I ran PBE calculations in VASP for 8 crystals that contain lead, and the table gives the resulting volume per atom, maximum atomic spin moment and formation energy. The mean atomic mass was not a result of the calculations but followed from the formula.

\begin{tabular}{lrrrrr}
\hline
crystal & structure & volume per atom (Å³) & max. spin moment of an atom (μB) & formation energy (eV/atom) & mean atomic mass (u) \\
\hline
Lu5NiPb3 & P6\_3/mcm & 25.47 & 0.0 & -0.48 & 172.79 \\
BaCo3Pb6 & Cmcm & 24.73 & 0.0 & 0.06 & 155.73 \\
LiFePb4 & I4/mcm & 24.65 & 2.5 & 0.11 & 148.60 \\
InCo4Pb4 & Fmmm & 19.17 & 0.6 & 0.28 & 131.04 \\
Sc4Mn2Pb5 & Ibam & 23.19 & 3.5 & -0.15 & 120.52 \\
VPbSbN & P3m1 & 20.75 & 1.3 & -0.19 & 98.48 \\
Fe21Ge6Pb2 & Fm-3m & 13.96 & 3.0 & 0.22 & 69.76 \\
SrFeRuPbO6 & F-43m & 12.50 & 3.7 & -1.48 & 54.77 \\
\hline
\end{tabular}

Averaged over the 3 crystals that contain iron, the maximum atomic spin moment was 3.1 μB. For the others the mean was 1.1 μB. Crystals with a larger maximum atomic spin moment mostly had a lower mean atomic mass. One exception was LiFePb4: its maximum atomic spin moment was larger than that of InCo4Pb4 (2.5 μB against 0.6 μB), yet its mean atomic mass was higher (148.60 u against 131.04 u).